# Elemental crystals: mean nearest-neighbour distance, longitudinal speed of sound and Debye temperature

For 17 elemental crystals we calculated the mean nearest-neighbour distance, longitudinal speed of sound and Debye temperature with SevenNet-l3i5, using SevenNet, and the results are collected in the following table.

```
crystal       mean nearest-neighbour distance (Å)  longitudinal speed of sound (km/s)  elastic Debye temperature (K)
Be (hcp)                                     2.23                              10.740                          955.1
Fe (fcc)                                     2.47                               4.966                          423.1
Rh (fcc)                                     2.72                               5.808                          401.8
Co (fcc)                                     2.49                               4.529                          394.7
Ru (fcc)                                     2.70                               6.060                          385.2
Pd (fcc)                                     2.80                               4.554                          289.9
Pd (hcp)                                     2.79                               4.484                          279.2
Mg (fcc)                                     3.19                               5.220                          269.2
Ge (diamond)                                 2.49                               4.350                          265.9
Ti (P6/mmm)                                  2.70                               5.003                          257.0
Mo (bcc)                                     2.75                               5.618                          244.0
Pt (fcc)                                     2.81                               3.963                          223.1
Ag (fcc)                                     2.95                               3.508                          189.3
Y (hcp)                                      3.55                               3.621                          185.7
Ti (fcc)                                     2.90                               5.149                          175.0
Ta (bcc)                                     2.88                               3.706                          146.7
Au (fcc)                                     2.95                               2.904                           95.6
```

Crystals with a larger mean nearest-neighbour distance mostly have a lower Debye temperature. Not every pair fits. Pd (fcc) has a mean nearest-neighbour distance of 2.80 Å and Ti (P6/mmm) one of 2.70 Å, so the mean nearest-neighbour distance of Pd (fcc) is larger, but the Debye temperature of Pd (fcc) is higher: 289.9 K, compared with 257.0 K for Ti (P6/mmm).